A table of density and volume per atom for crystals of space group R-3m that contain oxygen

The 13 crystals of space group R-3m that contain oxygen in the table were treated with PET-MAD-S 1.6 in UPET, and their density and volume per atom are given as calculated. The mean atomic mass is independent of the calculations, being determined by the formula.

```
crystal,mean atomic mass (u),density (g/cm³),volume per atom (Å³)
Ba2CuClO2,67.6,4.5,25.1
Mo2As2O,71.5,6.0,19.9
BaSrO2,64.2,5.6,19.1
CaPtO2,66.8,7.2,15.3
Ba2SrP2O8,42.5,5.0,14.1
KScO2,29.0,3.5,13.7
AlIn3Cd2O8,51.7,6.6,12.9
CuScO2,35.1,4.6,12.7
GaCuO2,41.3,6.3,10.9
CoAgO2,49.7,7.6,10.8
NaRhO2,39.5,6.2,10.6
Li2Co3BiO8,37.7,6.2,10.1
LiCoO2,24.5,5.1,8.0
```

Crystals with a larger volume per atom tend to have a higher mean atomic mass as well. KScO2 is an exception: its volume per atom is larger than that of CoAgO2 (13.7 Å³ against 10.8 Å³), yet its mean atomic mass is lower (29.0 u against 49.7 u).